HSE06@PBE calculations in GPAW 26.7.0 give the minimum direct gaps shown below for 15 crystals that contain cadmium. The geometries come from an earlier PBE relaxation. Only the mean atomic mass is not a calculated quantity, as it is set by the formula. Whether every one of these crystals can be made is not shown by such calculations. Some exist only on paper.

| crystal | structure | mean atomic mass (u) | minimum direct gap (eV) |
|---|---|---|---|
| CaCdF4 | R-3m | 38.1 | 6.60 |
| Cd2SeS | P-4m2 | 84.0 | 1.50 |
| ZnCdHgTe3 | Cm | 126.9 | 0.87 |
| Cd2Sb2O7 | Fd-3m | 52.8 | 1.97 |
| MgZn6CdS8 | P-42m | 49.1 | 3.02 |
| ZnAl4CdO8 | F-43m | 29.6 | 4.75 |
| ZnCdSeS | Pmm2 | 72.2 | 1.76 |
| Zn2CdSe2S | Cm | 72.2 | 1.87 |
| Zn2CdSe3 | P3m1 | 80.0 | 1.55 |
| MgCd2O3 | P-3m1 | 49.5 | 1.88 |
| ZnCdW2O8 | P2 | 56.1 | 4.74 |
| Mg3Zn2CdSe6 | P3m1 | 65.8 | 2.05 |
| CdPb5Se2S4 | C2/m | 119.5 | 1.28 |
| Cd2Pb8Te5S5 | Cm | 134.0 | 1.36 |
| ZnCdRh4O8 | F-43m | 51.2 | 2.33 |

Broadly, a crystal with a larger minimum direct gap has a lower mean atomic mass. Compared with MgCd2O3, ZnCdW2O8 has a larger minimum direct gap (4.74 eV, 1.88 eV) and still a higher mean atomic mass (56.1 u, 49.5 u).